Below are 18 crystals of three elements with their transverse speed of sound, heat capacity at 300 K and Poisson's ratio. Each value was calculated in UPET with PET-OMAD-S.

```
crystal   structure  transverse speed of sound (km/s)  isobaric heat capacity at 300 K (J/(K·mol of atoms))  Poisson's ratio
Ti3TaC4       Pm-3m                              4.77                                                 17.73            0.227
Hf3TaC4       Pm-3m                              3.58                                                 19.00            0.224
HfSn3O8        Immm                              3.02                                                 19.14            0.340
Hf2TiN3      I4/mmm                              3.70                                                 19.32            0.251
Ta2MoN3       P-6m2                              3.71                                                 19.59            0.264
ZrHf3N4      P4/mmm                              3.51                                                 19.74            0.257
LaNbO4         C2/c                              2.44                                                 20.15            0.364
Sc3TlC        Pm-3m                              3.56                                                 22.04            0.178
ZrMoSi         Pnma                              3.84                                                 22.39            0.241
Na2HgO2      I4/mmm                              2.16                                                 22.51            0.242
Ti4Fe3Re      Im-3m                              3.15                                                 22.93            0.306
ScAl2In      P4/mmm                              3.14                                                 23.81            0.245
In4Sb3As      P-43m                              1.91                                                 24.21            0.294
In2CdTe4        I-4                              1.52                                                 24.54            0.267
Cu2IBr        P-4m2                              1.58                                                 24.60            0.372
KSnBi        P6_3mc                              1.43                                                 25.05            0.264
AuPdSn       I4/mmm                              1.54                                                 25.33            0.383
YCu2Pb      Heusler                              1.70                                                 25.34            0.347
```

Among these crystals, the Poisson's ratio of AuPdSn is highest, at 0.383. The Poisson's ratio of Sc3TlC is lowest, at 0.178. As a rule of thumb, a higher Poisson's ratio comes with a lower transverse speed of sound in this table. Some crystals do not follow it. The trend does not hold for LaNbO4 and KSnBi. Poisson's ratio: 0.364 for LaNbO4, 0.264 for KSnBi. Transverse speed of sound: 2.44 km/s for LaNbO4, 1.43 km/s for KSnBi. So LaNbO4 has the higher Poisson's ratio, but its transverse speed of sound is higher. Ta2MoN3 and Na2HgO2 are another exception. Ta2MoN3 has the higher Poisson's ratio (0.264 against 0.242), but its transverse speed of sound is higher: 3.71 km/s against 2.16 km/s. Of the crystals listed, 3 contain carbon. On average their Poisson's ratio is 0.210. The other crystals average 0.296.